The table covers 7 crystals of space group P6_3mc. Their effective electron mass, shear modulus and elastic constant C12 were obtained from calculations with PBEsol in the unnamed plane-wave code.

| crystal | electron mass (mₑ) | shear modulus (GPa) | C12 (GPa) |
|---|---|---|---|
| YScCO | 0.78 | 65.0 | 91 |
| SnC | 0.08 | 88.7 | 86 |
| H4NF | 0.63 | 6.3 | 30 |
| ZrSiC2 | 0.21 | 44.4 | 94 |
| Zn3HgTe4 | 0.06 | 20.6 | 37 |
| Zn2CdTe3 | 0.07 | 19.2 | 34 |
| ZnHgS2 | 0.06 | 22.3 | 51 |

Of all entries, the shear modulus is highest for SnC, at 88.7 GPa, and lowest for H4NF, at 6.3 GPa. Where the elastic constant C12 is higher, the shear modulus is usually higher too. The trend does not hold for ZrSiC2 compared with SnC. With an elastic constant C12 of 94 GPa against 86 GPa, ZrSiC2 still has the lower shear modulus, 44.4 GPa against 88.7 GPa. Averaged over the 3 crystals that contain carbon, the shear modulus is 66.0 GPa, against 17.1 GPa for the rest.